Elastic constant C12, Debye temperature, elastic constant C13 and elastic constant C33 across a set of crystals of space group I4/mmm

For 13 crystals of space group I4/mmm, the table gives the elastic constant C12, Debye temperature, elastic constant C13 and elastic constant C33 obtained from MACE-MPA-0 calculations in MACE.

| crystal | C12 (GPa) | elastic Debye temperature (K) | C13 (GPa) | C33 (GPa) |
|---|---|---|---|---|
| Cs5Sr2As3 | 14.39 | 153.75 | 8.6 | 31.06 |
| Rb2K2Br2O | 7.48 | 163.85 | 8.4 | 31.95 |
| Pb3Te2S | 36.27 | 166.17 | 14.1 | 90.49 |
| Sn3Te2S | 42.39 | 195.53 | 14.3 | 93.48 |
| Ge3Te2S | 56.54 | 261.60 | 12.9 | 123.70 |
| CoPd8 | 77.85 | 303.24 | 135.4 | 189.97 |
| HfAl3 | 114.55 | 484.38 | 47.7 | 227.39 |
| Fe3Co2 | 161.40 | 529.17 | 169.8 | 290.11 |
| NiRh2 | 125.13 | 446.82 | 193.2 | 316.54 |
| Nb2WMo2 | 170.43 | 364.17 | 161.3 | 487.14 |
| TiNb2N3 | 287.63 | 597.37 | 162.7 | 502.24 |
| Hf4VC5 | 153.74 | 575.28 | 121.1 | 567.59 |
| Hf2Ta3C5 | 222.06 | 591.58 | 160.2 | 697.95 |

In general, a higher elastic constant C33 goes with a higher Debye temperature in this table. An exception is Nb2WMo2 against HfAl3: Nb2WMo2 has the higher elastic constant C33 of the two (487.14 GPa against 227.39 GPa), yet its Debye temperature of 364.17 K is lower than that of HfAl3 (484.38 K). Along the series Ge3Te2S 261.60 K, Sn3Te2S 195.53 K, Pb3Te2S 166.17 K, where one element moves down its group, the Debye temperature falls at each step.